A table of maximum atomic spin moments for crystals of space group P2/m that contain tellurium

For 7 crystals of space group P2/m that contain tellurium, the table gives the maximum atomic spin moments. These are calculated values, obtained with PBE+D3(BJ) in GPAW 26.7.0. Note that the mean atomic mass comes from the formula alone, not from the calculations.

\begin{tabular}{lrr}
\hline
crystal & max. spin moment of an atom (μB) & mean atomic mass (u) \\
\hline
VPt3Te8 & 1.8 & 138.08 \\
ZrHfTaVTe8 & 1.5 & 126.87 \\
ZrHfV2Te8 & 1.3 & 116.03 \\
VBiTe2Se2 & 1.1 & 112.18 \\
VSbTe2Se2 & 1.2 & 97.64 \\
VAsTe2Se2 & 1.0 & 89.83 \\
VPTe2Se2 & 1.1 & 82.51 \\
\hline
\end{tabular}

Of all the crystals listed, VPt3Te8 has the largest maximum atomic spin moment (1.8 μB) and VAsTe2Se2 the smallest (1.0 μB). The maximum atomic spin moment and the mean atomic mass tend to move in the same direction here, so crystals with a larger maximum atomic spin moment generally have a higher mean atomic mass. One exception is VSbTe2Se2, with a maximum atomic spin moment of 1.2 μB and a mean atomic mass of 97.64 u, compared with VBiTe2Se2, with a maximum atomic spin moment of 1.1 μB and a mean atomic mass of 112.18 u. Its maximum atomic spin moment is larger, but its mean atomic mass is lower. If we split the table, the 4 crystals that contain selenium come to a mean maximum atomic spin moment of 1.1 μB, compared with 1.5 μB for the remaining ones.